This table holds calculated values, not measured ones: the volume per atom and density of states near the Fermi level of 11 crystals of space group Pmm2 that contain palladium, obtained with PBEsol in GPAW. The column for mean atomic mass needs no calculation. It follows from the formula of each crystal.

```
crystal	volume per atom (Å³)	mean atomic mass (u)	DOS within 0.2 eV of the Fermi level (states/eV per atom)
Ti2CuPd	14.481	66.4	1.054
NiPdSiGe	13.450	66.5	0.290
MnFeNiPd	12.533	69.0	0.887
In2Ni3Pd3Sb2	16.951	96.8	0.512
Mn2FePd4Pt	14.141	98.3	0.859
ZnCd2Pd	16.740	99.2	0.310
Ti2AuPd	15.689	99.8	1.137
Ag7Pd	16.381	107.7	0.295
CuAuPdSn	16.068	121.4	0.385
Au3Pd3Sn2	17.036	143.4	0.399
ZnPdPb2	22.571	146.5	0.378
```

Crystals with a larger volume per atom mostly have a higher mean atomic mass as well. The tendency does not hold for In2Ni3Pd3Sb2 and Ti2AuPd. The volume per atom of In2Ni3Pd3Sb2 is 16.951 Å³ and that of Ti2AuPd is 15.689 Å³, but the mean atomic mass of In2Ni3Pd3Sb2, 96.8 u, is lower than the 99.8 u of Ti2AuPd. I find almost the same volume per atom for In2Ni3Pd3Sb2 and Au3Pd3Sn2, 16.951 Å³ against 17.036 Å³, while the mean atomic mass differs clearly: 96.8 u against 143.4 u. I find the largest volume per atom for ZnPdPb2, 22.571 Å³, and the smallest for MnFeNiPd, 12.533 Å³. The 3 crystals that contain nickel have a mean volume per atom of 14.311 Å³, the others one of 16.638 Å³.